# Films with (110) faces that contain arsenic: ionisation energy, electron affinity and minimum direct gap

Here we report the ionisation energy, electron affinity and minimum direct gap for 7 films with (110) faces that contain arsenic, all calculated with HSE06 using VASP 6.6.1. The calculations start from structures already relaxed with PBEsol.

```
crystal         crystal structure                     film  ionisation energy (eV)  electron affinity (eV)  minimum direct gap (eV)
Ti2Rh2AsP(110)                  –    8 Å, P at the surface                   4.170                    3.61                    0.559
GaAs(110)             zinc blende                    8.0 Å                   5.361                    3.69                    2.045
Al2AsP(110)                     –    8 Å, P at the surface                   6.015                    4.09                    2.368
In3SbAs2(110)                   –  13 Å, Sb at the surface                   4.855                    3.88                    0.974
Ga2AsP(110)                     –   8 Å, As at the surface                   5.419                    3.78                    2.276
CdSnAs2(110)                I-42d                    6.5 Å                   5.333                    4.58                    1.038
ZnSnAs2(110)                I-42d                    6.2 Å                   5.254                    4.79                    0.954
```

The data show a tendency for the minimum direct gap to follow the ionisation energy, so crystals with a higher ionisation energy mostly show a larger minimum direct gap. ZnSnAs2(110) breaks the pattern relative to In3SbAs2(110). Its ionisation energy is higher (5.254 eV against 4.855 eV), while its minimum direct gap is smaller (0.954 eV against 0.974 eV). With ionisation energies of 5.361 eV and 5.333 eV, GaAs(110) and CdSnAs2(110) are almost alike in this respect. Their minimum direct gaps, 2.045 eV and 1.038 eV, are not.